# Calculated mean nearest-neighbour distances of crystals of space group Pmn2_1

The table covers 14 crystals of space group Pmn2_1. Its columns give the mean nearest-neighbour distances, as calculated with PBE in VASP. The mean atomic mass is not a calculated result. It follows from the chemical formula.

| crystal | mean nearest-neighbour distance (Å) | mean atomic mass (u) |
|---|---|---|
| GaHO2 | 1.3940 | 25.68 |
| MgZnO2 | 1.9900 | 30.42 |
| Fe3O2F4 | 1.9908 | 30.61 |
| SrMgF4 | 2.1438 | 31.32 |
| Nb2VN3 | 2.1550 | 46.46 |
| TiMoN | 2.0717 | 52.61 |
| MgNi2AgGe2 | 2.5141 | 65.80 |
| TaNb2N3 | 2.2302 | 68.13 |
| TiPtSi2 | 2.5283 | 74.78 |
| VW2N3 | 2.1395 | 76.77 |
| Ta2NbCrP4 | 2.4594 | 78.84 |
| AlCoAgSb | 2.5360 | 78.89 |
| Ag2As2PBr | 2.4850 | 79.41 |
| SrHfRu2Ge2 | 2.6110 | 102.25 |

The mean atomic mass and the mean nearest-neighbour distance tend to rise together. A higher mean atomic mass usually goes with a larger mean nearest-neighbour distance. VW2N3 and MgNi2AgGe2 are an exception. VW2N3 has the higher mean atomic mass (76.77 u against 65.80 u). Yet its mean nearest-neighbour distance is smaller, at 2.1395 Å against 2.5141 Å. SrHfRu2Ge2 has the largest mean nearest-neighbour distance in the table (2.6110 Å). The smallest belongs to GaHO2 (1.3940 Å).